We worked through 8 crystals of space group I4/mmm in Quantum ESPRESSO, computing the elastic constant C33, bulk modulus, minimum optical phonon frequency and mean nearest-neighbour distance of each with PBEsol, and the results went into the table below.

| crystal | C33 (GPa) | bulk modulus (GPa) | min. optical phonon at Γ (cm⁻¹) | mean nearest-neighbour distance (Å) |
|---|---|---|---|---|
| TlCu2S2 | 68.9 | 52 | 38.3 | 2.5052 |
| BaRh2P2 | 122.5 | 97 | 83.9 | 2.5368 |
| BaZn2Si2 | 126.1 | 71 | 74.6 | 2.6651 |
| ScZn2 | 127.0 | 87 | 152.4 | 2.7040 |
| AuPdSn | 229.6 | 130 | 54.3 | 2.7480 |
| ScAu2 | 258.4 | 140 | 98.8 | 2.8485 |
| ZrPd2Si2 | 284.5 | 177 | 74.3 | 2.4695 |
| Y2InN3 | 312.3 | 168 | 102.2 | 2.3565 |

Of all the crystals, ZrPd2Si2 had the highest bulk modulus, 177 GPa, and TlCu2S2 had the lowest bulk modulus, 52 GPa. When we lined up elastic constant C33 against bulk modulus, the crystals with a higher elastic constant C33 mostly had a higher bulk modulus too, though not in every case. One exception was BaZn2Si2 against BaRh2P2. BaZn2Si2 had the higher elastic constant C33 (126.1 GPa against 122.5 GPa), yet its bulk modulus was lower, 71 GPa against 97 GPa.